Calculated formation energy and minimum optical phonon frequency of crystals that contain barium

Each of the 8 crystals that contain barium in this table comes with its formation energy and minimum optical phonon frequency, as calculated with SevenNet-0+D3(BJ) in SevenNet.

| crystal | structure | formation energy (eV/atom) | min. optical phonon at Γ (cm⁻¹) |
|---|---|---|---|
| BaSeS | Cc | -1.51 | 42 |
| BaMgSe2O7 | Ama2 | -1.66 | -166 |
| Ba2NbBiO6 | Amm2 | -2.46 | 45 |
| BaSc2ZrO6 | P4/mmm | -3.02 | -300 |
| BaHf2PbO6 | Imm2 | -3.09 | -37 |
| Ba2ZrTiO6 | Fm-3m | -3.29 | 112 |
| BaSrZr2O6 | Fm-3m | -3.33 | -140 |
| BaSrHf2O6 | P4/mmm | -3.50 | 44 |

Of all the crystals here, Ba2ZrTiO6 has the highest minimum optical phonon frequency (112 cm⁻¹) and BaSc2ZrO6 the lowest (-300 cm⁻¹). There is no clear trend linking formation energy and minimum optical phonon frequency among these crystals. With -3.29 eV/atom and -3.33 eV/atom, Ba2ZrTiO6 and BaSrZr2O6 are almost twins in formation energy. Their minimum optical phonon frequency is another matter: 112 cm⁻¹ for Ba2ZrTiO6, -140 cm⁻¹ for BaSrZr2O6.

Imaginary phonon frequencies are written as negative values in the table below. Any such value is a sign that the structure cannot stay stable in this form.